**Calculated surface energy and mean nearest-neighbour distance, films that contain hafnium**

For 14 films that contain hafnium, the surface energy and mean nearest-neighbour distance were calculated with PET-OMAD-S using UPET 0.3.1. The results are tabulated below.

| crystal | crystal structure | film | surface energy (J/m²) | mean nearest-neighbour distance (Å) |
|---|---|---|---|---|
| Hf2Ti2C3N(11-20) | R-3m | 7.9 Å | 3.41 | 2.106 |
| Hf3CN2(10-10) | P6_322 | 14.2 Å | 2.92 | 2.202 |
| HfTiN2(100) | P4/nmm | 7.8 Å | 2.79 | 2.076 |
| Zr2HfTi3N6(100) | C2/m | 14.0 Å | 2.70 | 2.111 |
| HfTiN(100) | Pmn2_1 | 7.9 Å | 2.42 | 2.048 |
| HfTiSi4(001) | P2/c | 4.2 Å | 2.14 | 2.443 |
| HfTaB2(110) | P4/mmm | 7.0 Å | 2.12 | 2.297 |
| HfSi(010) | Pnma | 9.4 Å | 2.00 | 2.543 |
| Hf2Al3(100) | Fdd2 | 4.7 Å | 1.87 | 2.777 |
| HfNbCN(110) | P4/mmm | 6.7 Å | 1.51 | 2.181 |
| ZrHfN2(110) | P4/mmm | 6.9 Å | 1.41 | 2.213 |
| HfWO4(010) | Cmmm | 14.0 Å | 1.03 | 1.995 |
| HfNbO4(100) | I-4m2 | 6.0 Å | 0.94 | 1.943 |
| HfSnS4(110) | Imma | 5.1 Å | 0.44 | 2.426 |

The surface energy and the mean nearest-neighbour distance did not follow each other in any clear way here. The mean surface energy was 2.69 J/m² among the 5 crystals that contain titanium and 1.58 J/m² among the rest.